## Results for crystals that contain selenium: mean nearest-neighbour distance and shear modulus

Scope: 10 crystals that contain selenium. Quantities: mean nearest-neighbour distance and shear modulus. All were calculated with optB88-vdW in SIESTA.

```json
[
  {"crystal": "Al2SeS", "structure": "R3m", "mean nearest-neighbour distance (Å)": 2.423, "shear modulus (GPa)": 17.92},
  {"crystal": "Mg3Se2S", "structure": "I-4m2", "mean nearest-neighbour distance (Å)": 2.545, "shear modulus (GPa)": 17.90},
  {"crystal": "ZnBeTeSe", "structure": "P3m1", "mean nearest-neighbour distance (Å)": 2.360, "shear modulus (GPa)": 31.12},
  {"crystal": "ZnSe", "structure": "R3m", "mean nearest-neighbour distance (Å)": 2.472, "shear modulus (GPa)": 25.71},
  {"crystal": "NaNbSe2", "structure": "P6_3/mmc", "mean nearest-neighbour distance (Å)": 2.729, "shear modulus (GPa)": 42.61},
  {"crystal": "GeSeS", "structure": "P2/m", "mean nearest-neighbour distance (Å)": 2.534, "shear modulus (GPa)": 19.68},
  {"crystal": "WSe2", "structure": "P6_3/mmc", "mean nearest-neighbour distance (Å)": 2.574, "shear modulus (GPa)": 37.02},
  {"crystal": "CdPSe3", "structure": "R-3", "mean nearest-neighbour distance (Å)": 2.368, "shear modulus (GPa)": 16.31},
  {"crystal": "Mg5TeSe2S2", "structure": "I-4m2", "mean nearest-neighbour distance (Å)": 2.571, "shear modulus (GPa)": 15.49},
  {"crystal": "Pb2SeSO6", "structure": "Pm", "mean nearest-neighbour distance (Å)": 1.871, "shear modulus (GPa)": 23.10}
]
```

There is no clear trend between the mean nearest-neighbour distance and the shear modulus here.